All the values in the table below come from calculations, not measurements: LDA in Quantum ESPRESSO was used to work out the defect formation energy and density of states near the Fermi level of 6 point defects in crystals that contain selenium.

| crystal | crystal structure | defect | defect formation energy (eV) | DOS within 0.4 eV of the Fermi level (states/eV per atom) |
|---|---|---|---|---|
| CrCuSe2 | R3m | Cr vacancy, cell of 27 atoms | 0.612 | 0.35 |
| PdTeSe | P3m1 | Te vacancy, cell of 26 atoms | 1.960 | 0.48 |
| LaSe | rock salt | La vacancy, cell of 31 atoms | 2.500 | 0.52 |
| Sc2ZrAs2Se2 | Pmmm | Se vacancy (next to 2 Sc and 2 Zr), cell of 27 atoms | 2.879 | 0.34 |
| Zr2Ge2SeS | P4mm | Ge-on-Zr antisite (next to 4 Ge, 4 S and 1 Se), cell of 24 atoms | 3.998 | 0.16 |
| BaFe2Se3 | Cmcm | Ba vacancy, cell of 23 atoms | 4.023 | 0.69 |

Of the crystals in the table, the Ba vacancy in BaFe2Se3 has the highest defect formation energy, at 4.023 eV, and the Cr vacancy in CrCuSe2 has the lowest, at 0.612 eV. There is no clear link between the density of states near the Fermi level and the defect formation energy among these crystals. The defects are neutral, and their energies are for atoms exchanged with the pure elements.